Results for point defects in crystals that contain silver: maximum shift of a host atom, defect formation energy, maximum gap near the Fermi level and outward shift of the neighbours

This table covers 6 point defects in crystals that contain silver. The maximum shift of a host atom, defect formation energy, maximum gap near the Fermi level and outward shift of the neighbours shown for each were computed with PBEsol, and the runs were done in VASP.

| crystal | crystal structure | defect | max. shift of a host atom (Å) | defect formation energy (eV) | max. gap near the Fermi level (eV) | mean outward shift of neighbours (Å) |
|---|---|---|---|---|---|---|
| Ag3AsS3 | R3c | As vacancy, cell of 27 atoms | 1.293 | 1.648 | 0.92 | -0.3 |
| Al2CuAgSe4 | I-4 | Al vacancy (site 1 of 2), cell of 31 atoms | 0.262 | 3.468 | 1.04 | -0.2 |
| Cs2ScAgCl6 | Fm-3m | Ag-on-Cs antisite, cell of 30 atoms | 0.845 | 4.275 | 2.99 | 0.0 |
| Ag2S | Cmcm | Ag-on-S antisite, −1% biaxial strain in the (001) plane, cell of 24 atoms | 1.046 | 1.308 | 0.28 | 0.0 |
| AgBr | rock salt | Ag vacancy, cell of 31 atoms | 0.073 | 0.064 | 0.63 | 0.1 |
| Li3Ag3BrCl5 | P3m1 | Li vacancy (site 1 of 3), cell of 35 atoms | 0.183 | 3.348 | 1.55 | 0.1 |

Crystals with a larger maximum gap near the Fermi level mostly have a higher defect formation energy as well, though the trend is not strict. One exception is the Ag vacancy in AgBr, with a maximum gap near the Fermi level of 0.63 eV and a defect formation energy of 0.064 eV, compared with the Ag-on-S antisite in Ag2S, with a maximum gap near the Fermi level of 0.28 eV and a defect formation energy of 1.308 eV. Its maximum gap near the Fermi level is larger, but its defect formation energy is lower. The defect formation energy spans from 0.064 eV for the Ag vacancy in AgBr to 4.275 eV for the Ag-on-Cs antisite in Cs2ScAgCl6. The defects are neutral, and their energies are for atoms exchanged with the pure elements.